## Crystals that contain tin compared by refractive index, volume per atom and effective electron mass

Calculations with r2SCAN in the unnamed plane-wave code give the refractive index, volume per atom and effective electron mass of 11 crystals that contain tin, collected in the table below. No calculation was needed for the mean atomic mass, which the formula determines.

| crystal | long-wavelength refractive index | volume per atom (Å³) | electron mass (mₑ) | mean atomic mass (u) |
|---|---|---|---|---|
| SiGe3Sn2N8 (Pm) | 2.28 | 13.33 | 0.24 | 42.5 |
| Mg3ZnSiSnO8 (R3m) | 1.84 | 10.45 | 0.33 | 29.5 |
| Sn2Se3S (C2) | 2.44 | 31.67 | 0.29 | 84.4 |
| Hf3SnO8 (Immm) | 2.07 | 12.47 | 0.54 | 65.2 |
| Si3SnO8 (C2/m) | 1.87 | 8.76 | 0.39 | 27.6 |
| Si3Ge2SnN8 (Pm) | 2.14 | 11.88 | 0.36 | 32.9 |
| GeSnSeS3 (P1) | 2.34 | 27.55 | 0.38 | 61.1 |
| MgSnAsP (I2_12_12_1) | 2.98 | 26.28 | 0.13 | 62.2 |
| Ge2SnN4 (Pm) | 2.31 | 13.60 | 0.20 | 45.7 |
| TiSiGeSnO8 (P1) | 1.63 | 18.30 | 0.92 | 32.9 |
| CaMgSn2O6 (R3) | 1.90 | 12.24 | 0.34 | 39.8 |

Where the effective electron mass is larger, the refractive index is mostly lower. Not every pair fits. With an effective electron mass of 0.54 mₑ, Hf3SnO8 is ahead of Mg3ZnSiSnO8 at 0.33 mₑ, but its refractive index of 2.07 is higher than the 1.84 of Mg3ZnSiSnO8. TiSiGeSnO8 tops the list for effective electron mass with 0.92 mₑ, while MgSnAsP comes last with 0.13 mₑ. Among the 5 crystals that contain oxygen, the mean effective electron mass is 0.50 mₑ. For all the others it is 0.27 mₑ.